We calculated the formation energy and volume per atom of 10 crystals that contain tantalum with PBEsol in Quantum ESPRESSO, and the table collects the results.

| crystal | structure | formation energy (eV/atom) | volume per atom (Å³) |
|---|---|---|---|
| TaSiC2 | R-3m | 0.058 | 9.7 |
| Ta2Mo2Si5Ge3 | Amm2 | -0.406 | 14.4 |
| Ta2CN | P3m1 | -0.408 | 13.3 |
| Ta3WC4 | Pmmm | -0.466 | 10.7 |
| TaCu3S4 | I-42m | -0.548 | 18.1 |
| TaCu3SeS3 | R3m | -0.595 | 20.4 |
| Ta2WCN2 | Amm2 | -0.959 | 10.5 |
| Ta2NbN5 | Cmc2_1 | -1.126 | 12.7 |
| HfTaN2 | P-3m1 | -1.312 | 11.2 |
| HfTa2NbN4 | Pmm2 | -1.409 | 10.9 |

The formation energy ranges from -1.409 eV/atom for HfTa2NbN4 to 0.058 eV/atom for TaSiC2. Knowing the volume per atom of a crystal in this table says little about its formation energy. The 5 crystals that contain nitrogen have a mean formation energy of -1.043 eV/atom, the others one of -0.391 eV/atom. Ta3WC4 and HfTa2NbN4 have nearly the same volume per atom, 10.7 Å³ and 10.9 Å³, but clearly different formation energies, -0.466 eV/atom and -1.409 eV/atom.

Whether every crystal listed here can actually be made is not settled by these calculations, and some are purely hypothetical.